Calculated ionisation energy, minimum direct gap and electron affinity of films with (10-10) faces

The ionisation energy, minimum direct gap and electron affinity of 6 films with (10-10) faces were computed with HSE06@PBE. GPAW was used for all runs, and the table shows the results. The crystal structures were relaxed beforehand with another method, r2SCAN.

| crystal | crystal structure | film | ionisation energy (eV) | minimum direct gap (eV) | electron affinity (eV) |
|---|---|---|---|---|---|
| BeS(10-10) | wurtzite | 14.8 Å | 6.99 | 5.18 | 2.43 |
| LaYO3(10-10) | R32 | 3.5 Å | 6.05 | 4.81 | 1.47 |
| AlN(10-10) | wurtzite | 16.2 Å | 6.56 | 4.16 | 2.50 |
| MgCd5SeS5(10-10) | P31m | 12.4 Å | 6.74 | 2.69 | 4.05 |
| BP(10-10) | wurtzite | 16.5 Å | 5.29 | 2.18 | 4.09 |
| SiGe(10-10) | P6_3mc | 6.8 Å, H-capped | 4.89 | 1.70 | 3.22 |

Crystals with a larger minimum direct gap mostly have a smaller electron affinity. Compare BeS(10-10) with LaYO3(10-10). The minimum direct gap is 5.18 eV for BeS(10-10) and 4.81 eV for LaYO3(10-10). The electron affinity is 2.43 eV for BeS(10-10) and 1.47 eV for LaYO3(10-10), so it is larger for the crystal with the larger minimum direct gap. The largest electron affinity belongs to BP(10-10), at 4.09 eV. The smallest belongs to LaYO3(10-10), at 1.47 eV.